Below are the density and volume per atom of 17 crystals that contain lutetium. Each value comes from a CHGNet 0.3.0 calculation carried out in the chgnet package.

| crystal | density (g/cm³) | volume per atom (Å³) |
|---|---|---|
| LuMg (CsCl type) | 6.4 | 25.966 |
| LuPtBi (half-Heusler) | 12.9 | 24.834 |
| LuMg3 (Cu3Au type) | 4.2 | 24.610 |
| LuAuSn (half-Heusler) | 11.1 | 24.521 |
| LuZn (CsCl type) | 9.3 | 21.472 |
| Lu4PdGe8 (Pmm2) | 8.8 | 20.086 |
| Lu2SeO2 (P-3m1) | 9.3 | 16.456 |
| La2LuScO6 (Pm) | 6.7 | 14.806 |
| LuPb2SbO6 (P4/mmm) | 9.2 | 14.627 |
| LuCo2 (cubic Laves) | 11.2 | 14.512 |
| LuNi2Si2 (I4/mmm) | 8.0 | 14.482 |
| LuPb2AsO6 (P4/mmm) | 9.2 | 13.732 |
| LuRh3B2 (P6/mmm) | 10.6 | 13.134 |
| LuFeO3 (P6_3cm) | 7.5 | 12.289 |
| LuVO4 (I4_1/a) | 6.9 | 11.627 |
| LaLuAl2O6 (R3) | 7.2 | 10.762 |
| LuCo3B2 (P6/mmm) | 9.7 | 10.654 |

The largest volume per atom belongs to LuMg (25.966 Å³) and the smallest to LuCo3B2 (10.654 Å³). Knowing the density of one of these crystals tells us little about its volume per atom. Since density is mass per volume, it can be written as the mean atomic mass over the volume per atom. Expressed in u and Å³, this ratio becomes a density in g/cm³ once it is multiplied by 1.6605. If we separate the 7 crystals that contain oxygen from the rest, their mean volume per atom is 13.471 Å³, compared with 19.427 Å³ for the rest.